**Results for crystals of space group Pm that contain nitrogen: lattice parameter c, lattice parameter b and formation energy**

Each of the 8 crystals of space group Pm that contain nitrogen in the table was calculated with vdW-DF-C09 in SIESTA 5.4.2, and the rows give the resulting lattice parameter c, lattice parameter b and formation energy.

```
crystal	c (Å)	b (Å)	formation energy (eV/atom)
GaIn3SbN3	7.02	3.454	0.0392
Ge3Sn3N8	8.39	3.270	-0.0113
Ge5SnN8	8.21	3.158	-0.1728
SiGe3Sn2N8	8.28	3.175	-0.2533
SiGe5N8	8.05	3.080	-0.4433
HfGe5N8	8.18	3.161	-0.4889
Si2Ge3SnN8	8.14	3.092	-0.5000
Si3Ge3N8	7.89	3.014	-0.7926
```

In most pairs of crystals, the one with the larger lattice parameter b also has the higher formation energy. The lattice parameter b of SiGe3Sn2N8 is larger than that of Ge5SnN8, 3.175 Å compared with 3.158 Å, and still its formation energy is lower: -0.2533 eV/atom for SiGe3Sn2N8, -0.1728 eV/atom for Ge5SnN8. For the 4 crystals that contain silicon, the formation energy averages -0.4973 eV/atom. The others average -0.1585 eV/atom.